We calculated the defect formation energy and maximum shift of a host atom of 10 aluminium vacancies in crystals that contain phosphorus. The calculations used r2SCAN and were run in VASP.

| crystal | crystal structure | defect | defect formation energy (eV) | max. shift of a host atom (Å) |
|---|---|---|---|---|
| Al2AsP | P3m1 | Al vacancy (site 5 of 6), cell of 47 atoms | 5.1 | 0.285 |
| AlInAsP | Cm | Al vacancy (next to 1 As and 3 P), cell of 35 atoms | 5.0 | 0.239 |
| Al3GaP4 | Amm2 | Al vacancy (site 2 of 2), cell of 31 atoms | 5.4 | 0.073 |
| GaAlP2 | Cm | Al vacancy (site 3 of 3), cell of 35 atoms | 5.4 | 0.070 |
| AlInSbP | Pmm2 | Al vacancy, cell of 31 atoms | 3.2 | 0.474 |
| AlGa3AsP3 | P3m1 | Al vacancy, cell of 31 atoms | 5.0 | 0.159 |
| Al2Ga6AsP7 | P3m1 | Al vacancy (next to 4 P), cell of 47 atoms | 5.5 | 0.120 |
| Al3As2P | Imm2 | Al vacancy (next to 2 As and 2 P), cell of 29 atoms | 5.0 | 0.163 |
| Al5InP6 | C222 | Al vacancy (site 3 of 3), cell of 23 atoms | 5.4 | 0.069 |
| Al2GaInP4 | R3m | Al vacancy (site 2 of 2), cell of 31 atoms | 5.2 | 0.067 |

Crystals with a higher defect formation energy mostly have a smaller maximum shift of a host atom. The Al vacancy in Al2Ga6AsP7 and the Al vacancy in Al2GaInP4 break the tendency. With 5.5 eV, the Al vacancy in Al2Ga6AsP7 has a higher defect formation energy than the Al vacancy in Al2GaInP4, which has 5.2 eV. Yet the maximum shift of a host atom of the Al vacancy in Al2Ga6AsP7, 0.120 Å, is larger than that of the Al vacancy in Al2GaInP4, 0.067 Å. Likewise, the Al vacancy in Al2AsP and the Al vacancy in AlGa3AsP3 run against the tendency. For the Al vacancy in Al2AsP, the defect formation energy is 5.1 eV and the maximum shift of a host atom is 0.285 Å. For the Al vacancy in AlGa3AsP3, the values are 5.0 eV and 0.159 Å. So the Al vacancy in Al2AsP has the higher defect formation energy but the larger maximum shift of a host atom. Each defect is neutral. Its energy is given for atoms exchanged with the pure elements.